## Calculated density and volume per atom for crystals that contain zinc

The table lists 15 crystals that contain zinc together with their density and volume per atom, as calculated with PBE in VASP. The mean atomic mass in the table follows from the formula alone, so no calculation was needed for it.

| crystal | structure | density (g/cm³) | mean atomic mass (u) | volume per atom (Å³) |
|---|---|---|---|---|
| Ce4ZnCu2Au | Pmmm | 9.1 | 119 | 21.61 |
| BaZnBiF | P4/nmm | 6.9 | 108 | 25.78 |
| ZnCuTe2 | Pmc2_1 | 5.8 | 96 | 27.50 |
| Zn2InN | Cmcm | 6.3 | 65 | 16.99 |
| SrZn2P2 | P-3m1 | 4.5 | 56 | 20.88 |
| Ba2Ca2Li3MgZn4 | Pm | 3.6 | 55 | 25.69 |
| Zn5HgO6 | P3m1 | 6.5 | 52 | 13.24 |
| ZnGa2PbO6 | P-6m2 | 6.7 | 51 | 12.54 |
| MgZn | Amm2 | 4.0 | 45 | 18.67 |
| Na2ZnSnO4 | C2/m | 5.1 | 37 | 11.94 |
| Mg3Zn4CdO8 | Pm | 4.6 | 36 | 12.83 |
| Mg3ZnSi2Sn2N8 | C2 | 4.6 | 34 | 12.38 |
| Mg3Zn2O5 | R-3m | 4.8 | 28 | 9.83 |
| ZrZnB2O6 | R-3 | 4.4 | 27 | 10.26 |
| SrZnH4 | P4/mmm | 3.7 | 26 | 11.73 |

None of the other crystals reaches the volume per atom of ZnCuTe2, which is 27.50 Å³, and none goes below that of Mg3Zn2O5, which is 9.83 Å³. As a rough rule here, the larger the volume per atom, the higher the mean atomic mass. Compare ZnCuTe2 with Ce4ZnCu2Au. The volume per atom is larger for ZnCuTe2 (27.50 Å³ against 21.61 Å³), but the mean atomic mass of ZnCuTe2 is lower (96 u against 119 u).

Volumes from PBE tend to be a little larger than measured ones, which makes the densities slightly too low.